### Density of states near the Fermi level and density across crystals of space group R-3m

I ran LDA calculations in Quantum ESPRESSO 7.5 for 13 crystals of space group R-3m, and the table collects their density of states near the Fermi level and density.

```json
[
  {"crystal": "Ir", "DOS within 0.2 eV of the Fermi level (states/eV per atom)": 1.0, "density (g/cm³)": 23.0},
  {"crystal": "GePb", "DOS within 0.2 eV of the Fermi level (states/eV per atom)": 0.4, "density (g/cm³)": 9.1},
  {"crystal": "TaSe2", "DOS within 0.2 eV of the Fermi level (states/eV per atom)": 0.5, "density (g/cm³)": 9.0},
  {"crystal": "Hf3V2CN4", "DOS within 0.2 eV of the Fermi level (states/eV per atom)": 0.5, "density (g/cm³)": 11.6},
  {"crystal": "Ti3NbN4", "DOS within 0.2 eV of the Fermi level (states/eV per atom)": 0.4, "density (g/cm³)": 6.5},
  {"crystal": "Sn2AsI", "DOS within 0.2 eV of the Fermi level (states/eV per atom)": 0.1, "density (g/cm³)": 6.4},
  {"crystal": "Nb2CN", "DOS within 0.2 eV of the Fermi level (states/eV per atom)": 0.4, "density (g/cm³)": 8.3},
  {"crystal": "ZrW3C4", "DOS within 0.2 eV of the Fermi level (states/eV per atom)": 0.4, "density (g/cm³)": 13.5},
  {"crystal": "AlPt", "DOS within 0.2 eV of the Fermi level (states/eV per atom)": 0.3, "density (g/cm³)": 12.9},
  {"crystal": "Hf2AsC", "DOS within 0.2 eV of the Fermi level (states/eV per atom)": 0.4, "density (g/cm³)": 12.2},
  {"crystal": "Cu4Au", "DOS within 0.2 eV of the Fermi level (states/eV per atom)": 0.3, "density (g/cm³)": 12.1},
  {"crystal": "ZrHfC2", "DOS within 0.2 eV of the Fermi level (states/eV per atom)": 0.1, "density (g/cm³)": 10.0},
  {"crystal": "AlRu", "DOS within 0.2 eV of the Fermi level (states/eV per atom)": 0.7, "density (g/cm³)": 7.9}
]
```

Knowing the density of states near the Fermi level of a crystal here tells you little about its density. Density ranges from 6.4 g/cm³ for Sn2AsI up to 23.0 g/cm³ for Ir.